Crystals that contain indium: mean nearest-neighbour distance and estimated Vickers hardness

In this exercise we examine 12 crystals that contain indium. The table reports their mean nearest-neighbour distance and estimated Vickers hardness, each calculated with GFN1-xTB as implemented in tblite.

| crystal | structure | mean nearest-neighbour distance (Å) | estimated Vickers hardness (GPa) |
|---|---|---|---|
| In8As5P3 | Pm | 2.5962 | 2.65 |
| In3AsP2 | Cmc2_1 | 2.5893 | 3.19 |
| AlIn2AsP2 | I-4m2 | 2.4887 | 3.44 |
| Ga2InAs3 | P6_3mc | 2.4857 | 3.73 |
| Ga4InAs5 | R3m | 2.4837 | 4.00 |
| Ga2In3P5 | Imm2 | 2.4700 | 4.83 |
| Ga2InAs2P | Imm2 | 2.4428 | 4.39 |
| AlGa4InAs3P3 | P1 | 2.4307 | 4.76 |
| AlGa2In2AsP4 | Cm | 2.4255 | 4.79 |
| Al3Ga2InAs5P | Cm | 2.4212 | 3.98 |
| Al4In4P7N | Cm | 2.3529 | 4.38 |
| Ga3InAsN3 | P3m1 | 2.1109 | 4.64 |

On the whole, crystals with a larger mean nearest-neighbour distance have a lower estimated Vickers hardness. The tendency does not hold in every case. Compare Ga2In3P5 and Al4In4P7N: the former has the larger mean nearest-neighbour distance (2.4700 Å against 2.3529 Å), but its estimated Vickers hardness is higher (4.83 GPa against 4.38 GPa). A second exception is found in Ga2InAs2P and Al3Ga2InAs5P: Ga2InAs2P has the larger mean nearest-neighbour distance (2.4428 Å against 2.4212 Å), yet its estimated Vickers hardness of 4.39 GPa is higher than that of Al3Ga2InAs5P, which is 3.98 GPa. Of the crystals in the table, Ga2In3P5 has the highest estimated Vickers hardness, at 4.83 GPa, and In8As5P3 the lowest, at 2.65 GPa. The crystals AlIn2AsP2 and Ga2In3P5 have nearly the same mean nearest-neighbour distance (2.4887 Å and 2.4700 Å) but clearly different estimated Vickers hardnesses (3.44 GPa and 4.83 GPa).